We used VASP with G0W0@r2SCAN to calculate the minimum direct gaps of 9 crystals that contain scandium, and the table summarizes what came out. Before the calculations, the structures were relaxed with a different method, HSE06. The column of mean atomic masses is derived from the formulas, not from the calculations.

```
crystal     structure  mean atomic mass (u)  minimum direct gap (eV)
La2ScInO6      P2_1/c                 53.36                     5.45
ScGaO3         Pmn2_1                 32.54                     5.33
ScBN2            P3m1                 20.95                     3.23
BaSrScBiO6         R3                 57.49                     4.20
Sc3Al3WO12         R3                 31.14                     5.49
BaSrScSbO6         R3                 48.77                     6.17
La2ScInO6        C2/m                 53.36                     6.05
YScO3          Pmn2_1                 36.37                     3.99
ScGaB2O6          R-3                 23.23                     7.66
```

Across this set, knowing the minimum direct gap of a crystal says little about its mean atomic mass. At one end of the range sits ScGaB2O6, whose minimum direct gap is 7.66 eV, and at the other end sits ScBN2, with 3.23 eV. A similar minimum direct gap, 5.45 eV for La2ScInO6 (P2_1/c) and 5.49 eV for Sc3Al3WO12, does not mean a similar mean atomic mass here: the values are 53.36 u and 31.14 u.

Calculations of this kind leave open whether every crystal here can be made, and some of them exist only on paper.